## Calculated transverse speed of sound, elastic constant C11 and shear modulus for crystals of space group R-3m

Calculated here with MACE-MPA-0+D3(BJ) in MACE 0.3.16: transverse speed of sound, elastic constant C11 and shear modulus of 9 crystals of space group R-3m, one row per crystal.

```
crystal     transverse speed of sound (km/s)  C11 (GPa)  shear modulus (GPa)
NaLaTe2                                 1.87         61                   18
KBiS2                                   2.21         78                   24
KSbS2                                   2.43         76                   21
ZrHf3O8                                 3.34        392                  107
Al2AsCNO                                4.08        266                   69
Zn2Al3GaO8                              4.34        340                   93
YAl2CNO                                 5.07        314                  109
Sc4GaN5                                 5.46        434                  146
Sc4AlN5                                 6.14        451                  163
```

Crystals with a higher shear modulus tend to have a higher elastic constant C11 as well, though not in every case. Compared with ZrHf3O8, YAl2CNO has a higher shear modulus, 109 GPa against 107 GPa, and nevertheless a lower elastic constant C11, 314 GPa against 392 GPa. Among the 4 crystals that contain nitrogen, the mean elastic constant C11 comes to 366 GPa, while the others have a mean of 189 GPa.